Below are maximum atomic spin moment and density of states near the Fermi level of 7 crystals that contain cobalt. All values come from SCAN calculations run in VASP 6.6.1. The crystal structures had been relaxed with PBEsol before these calculations.

```
crystal,structure,max. spin moment of an atom (μB),DOS within 0.2 eV of the Fermi level (states/eV per atom)
Co2SiGe,P2_1/m,0.62,0.3
FeCoB2,P2_1/m,1.62,0.4
La2CoCuSb4,P-4m2,1.75,0.4
MgCo,WC type,1.81,0.8
Co7Rh,Amm2,1.85,0.8
Co2Cu,I4/mcm,1.93,0.8
CoIr,P-3m1,1.93,0.9
```

Crystals with a higher density of states near the Fermi level mostly have a larger maximum atomic spin moment.